The table lists distance to the site's neighbours, change in volume per atom and density of states near the Fermi level for 11 point defects in crystals that contain nitrogen, all calculated with r2SCAN in the unnamed code.

```
crystal  crystal structure                                            defect  mean distance to neighbours (Å)  change in volume (%)  DOS within 0.4 eV of the Fermi level (states/eV per atom)
Al3AsN2              I-4m2  20% Se, −0.75% biaxial strain in the (001) plane                             2.39                  0.74                                                       0.10
HfN              NiAs type                         O-doped, cell of 48 atoms                             2.31                  0.05                                                       0.24
ZrHfN2               P-6m2                         W-doped, cell of 36 atoms                             2.22                 -1.13                                                       0.26
NbN              NiAs type                         H-doped, cell of 36 atoms                             2.20                 -0.10                                                       0.27
ZrN              rock salt                        Sb-doped, cell of 32 atoms                             2.32                  1.38                                                       0.30
Hf2TiN3             P2_1/m                                          12.5% Zr                             2.27                  0.31                                                       0.36
Hf3TiN4               C2/m                         O-doped, cell of 48 atoms                             2.31                  0.10                                                       0.36
MoN               P6_3/mmc                        Ce-doped, cell of 32 atoms                             2.36                  3.08                                                       0.39
TiN              rock salt                        La-doped, cell of 54 atoms                             2.34                  3.41                                                       0.40
VMoN2                P-6m2                        Ta-doped, cell of 36 atoms                             2.13                  1.45                                                       0.45
Ta2CN               Cmc2_1                         S-doped, cell of 32 atoms                             2.38                  2.64                                                       0.48
```

La-doped TiN has the largest change in volume per atom of the set, 3.41 %, while the smallest change in volume per atom is that of W-doped ZrHfN2, -1.13 %. Crystals with a larger change in volume per atom tend to have a higher density of states near the Fermi level as well, though not in every case. An exception is Al3AsN2 with 20% Se against H-doped NbN. Its change in volume per atom is larger (0.74 % against -0.10 %), yet its density of states near the Fermi level is lower (0.10 states/eV per atom against 0.27 states/eV per atom). Mean change in volume per atom: -0.17 % for the 4 crystals that contain hafnium, 1.80 % for all others.